### Point defects in crystals that contain lithium: maximum atomic spin moment and gap between filled and empty levels

For 6 point defects in crystals that contain lithium, we calculated the maximum atomic spin moment and gap between filled and empty levels with RPBE, running SIESTA. Here is what came out. Before these calculations, we relaxed all structures with PBEsol.

| crystal | crystal structure | defect | max. spin moment of an atom (μB) | gap between filled and empty levels (eV) |
|---|---|---|---|---|
| Li2TaNbO6 | R3 | Ti-doped, cell of 40 atoms | 0.113 | 0.000 |
| NaLiNb2O6 | R3 | Cl-doped, cell of 40 atoms | 0.386 | 0.506 |
| Li5TiP3 | C2/c | V-doped, cell of 36 atoms | 0.639 | 0.045 |
| KLi4NbO5 | P-1 | W-doped, cell of 44 atoms | 0.676 | 0.161 |
| Li2AlGaO4 | C222_1 | 12.5% Ti | 0.672 | 0.000 |
| Na2LiN3O6 | Imm2 | Na vacancy, cell of 23 atoms | 0.302 | 0.229 |

Across these crystals, the maximum atomic spin moment does not follow the gap between filled and empty levels in any obvious direction.